**Computed bulk modulus, Poisson's ratio and longitudinal speed of sound in crystals of four elements**

In this table you will find 14 crystals of four elements. I computed their bulk modulus, Poisson's ratio and longitudinal speed of sound with MACE-MPA-0, running MACE 0.3.16.

```
crystal	bulk modulus (GPa)	Poisson's ratio	longitudinal speed of sound (km/s)
Mg3Cd3Se5S (P31m)	43.68	0.34	3.95
CaCdAsCl (P-6m2)	43.19	0.36	4.00
Ca4Zr3HfS12 (Pm)	51.67	0.29	4.76
Zr3Hf2Pb5O15 (R3m)	123.43	0.31	4.83
Pd3PtSi3Ge (Pm)	143.83	0.33	4.89
Sr3CaZn2N4 (Amm2)	67.14	0.29	5.07
Hf4Al6CuAu (C2/m)	144.46	0.26	5.29
Sr2RuPbO6 (P4/mmm)	120.54	0.29	5.45
CoNiSiGe (Pmn2_1)	160.97	0.30	6.03
MnFe2Co2Ni7 (P2/m)	193.37	0.28	6.17
TiWSi2Ge2 (C2)	174.80	0.23	6.34
HfTaVSi6 (P2)	189.04	0.23	6.91
Nb2VCN2 (P-6m2)	285.59	0.34	7.61
YSc2AlN4 (R-3m)	187.89	0.24	8.61
```

The bulk modulus ranges from 43.19 GPa for CaCdAsCl up to 285.59 GPa for Nb2VCN2. As a rough rule, the higher the bulk modulus, the higher the longitudinal speed of sound, with some exceptions.

I would point to Zr3Hf2Pb5O15 and Sr3CaZn2N4 as a case that goes against this. Although Zr3Hf2Pb5O15 has the higher bulk modulus (123.43 GPa, compared with 67.14 GPa), its longitudinal speed of sound (4.83 km/s) is lower than that of Sr3CaZn2N4 (5.07 km/s). Among the 3 crystals that contain calcium, the bulk modulus averages 54.00 GPa. Among the others it averages 160.69 GPa.